The table below gives the effective electron mass and band gap of 19 crystals of space group R3, calculated with RPBE in SIESTA. Keep in mind that the structures were not relaxed with the same method: the relaxation was done with PBEsol. The mean atomic mass in the table is not a calculated result. It follows directly from the chemical formula.

| crystal | electron mass (mₑ) | band gap (eV) | mean atomic mass (u) |
|---|---|---|---|
| NaLiTaNbO6 | 1.2 | 3.152 | 39.98 |
| In3BiO6 | 0.9 | 1.896 | 64.94 |
| Li2TaSbO6 | 0.7 | 3.101 | 41.26 |
| ScGaBi2O6 | 0.6 | 3.085 | 62.86 |
| Na2TaNbO6 | 0.6 | 2.584 | 41.58 |
| Li2BiSbO6 | 0.5 | 1.793 | 44.06 |
| Y3Sc2In3O12 | 0.4 | 3.199 | 44.65 |
| Mg2SiSnO6 | 0.4 | 3.649 | 29.14 |
| Sc2Al3In3O12 | 0.4 | 3.266 | 35.37 |
| Mg3ZnSi2Sn2O12 | 0.3 | 3.276 | 31.19 |
| Sc2Ga3In3O12 | 0.3 | 2.676 | 41.78 |
| ScGaIn2O6 | 0.3 | 2.530 | 44.03 |
| MgZn3Si2Sn2O12 | 0.3 | 2.814 | 35.30 |
| MgZnGeSnO6 | 0.3 | 2.559 | 37.70 |
| AlGa2InO6 | 0.3 | 2.793 | 37.72 |
| MgCdGeSnO6 | 0.2 | 1.679 | 42.40 |
| GaIn3O6 | 0.2 | 1.535 | 51.02 |
| AlGa4InP6 | 0.2 | 1.499 | 50.54 |
| AlGa2InS6 | 0.1 | 1.256 | 47.36 |

The largest band gap in the table belongs to Mg2SiSnO6, at 3.649 eV, and the smallest to AlGa2InS6, at 1.256 eV. As a rule, the crystals with a higher mean atomic mass have a smaller band gap, though the rule is not strict.

A counterexample is Y3Sc2In3O12, which has a higher mean atomic mass than MgZnGeSnO6 (44.65 u against 37.70 u) and still a band gap that is larger (3.199 eV against 2.559 eV). ScGaBi2O6 and MgCdGeSnO6 form another exception. ScGaBi2O6 has the higher mean atomic mass (62.86 u against 42.40 u), yet its band gap is larger, with 3.085 eV compared with 1.679 eV for MgCdGeSnO6. Take Li2BiSbO6 and Y3Sc2In3O12. Their mean atomic masses are close, 44.06 u and 44.65 u, while their band gaps are clearly apart, 1.793 eV and 3.199 eV.